The table below lists the mean nearest-neighbour distance and minimum direct gap of 15 crystals that contain lead, all calculated with LDA in SIESTA.

| crystal | structure | mean nearest-neighbour distance (Å) | minimum direct gap (eV) |
|---|---|---|---|
| Pb4Te3Se | R-3m | 3.1471 | 0.57 |
| PbTe | P6_3/mmc | 3.1217 | 0.98 |
| Pb8Se7S | Pmmm | 3.0117 | 0.19 |
| HgPb3S4 | R-3m | 2.8584 | 0.46 |
| MgPb3S4 | R-3m | 2.8256 | 0.53 |
| PbBi6S10 | R-3m | 2.7995 | 0.29 |
| Hg2PbTe2Se | Imm2 | 2.7909 | 0.57 |
| MgPbS2 | R-3m | 2.7039 | 1.36 |
| PbBiClO2 | Cmcm | 2.4761 | 1.85 |
| ZrPbSeO2 | P4/mmm | 2.3557 | 1.07 |
| ZrHfPb2O6 | P4/mmm | 2.2102 | 2.38 |
| ZrSnPb2O6 | P4/mmm | 2.2042 | 2.34 |
| Sr2TiPbO6 | P4/mmm | 2.1242 | 1.07 |
| PbF4 | I4/mmm | 2.0581 | 1.53 |
| Pb3SeO6 | Cmcm | 2.0011 | 1.22 |

The mean nearest-neighbour distance spans a range from 2.0011 Å for Pb3SeO6 up to 3.1471 Å for Pb4Te3Se. A larger minimum direct gap mostly goes together with a smaller mean nearest-neighbour distance in this table, although some crystals depart from this. Exceptions exist, and PbTe and PbBi6S10 provide one. Although PbTe has the larger minimum direct gap of the two, 0.98 eV against 0.29 eV, its mean nearest-neighbour distance of 3.1217 Å is larger than that of PbBi6S10, 2.7995 Å.

These calculations do not tell us whether every crystal listed can be made. Some of them have so far existed only on paper.